### Calculated elastic constant C13, minimum optical phonon frequency and lattice parameter a for crystals of space group P6_322

The following elastic constant C13, minimum optical phonon frequency and lattice parameter a values were obtained from VASP calculations with PBEsol. The set comprised 7 crystals of space group P6_322.

\begin{tabular}{lrrr}
\hline
crystal & C13 (GPa) & min. optical phonon at Γ (cm⁻¹) & a (Å) \\
\hline
Cu5W & 124 & 50 & 4.45 \\
TaAl5 & 80 & 105 & 4.98 \\
Hf3CN2 & 118 & 130 & 5.45 \\
Al5Mo & 60 & 149 & 4.88 \\
Ti3N & 102 & 131 & 5.09 \\
Pt3N & 247 & 52 & 5.18 \\
Al5W & 63 & 116 & 4.88 \\
\hline
\end{tabular}

The highest elastic constant C13 in the table belonged to Pt3N, at 247 GPa, and the lowest to Al5Mo, at 60 GPa. In most cases, the crystals with the higher minimum optical phonon frequency showed the lower elastic constant C13. The trend did not hold for Hf3CN2 compared with TaAl5. Although Hf3CN2 had the higher minimum optical phonon frequency (130 cm⁻¹ versus 105 cm⁻¹), its elastic constant C13 (118 GPa) was higher than that of TaAl5 (80 GPa). Of the entries, 3 contain aluminium. Their mean elastic constant C13 was 68 GPa, against 148 GPa for the others.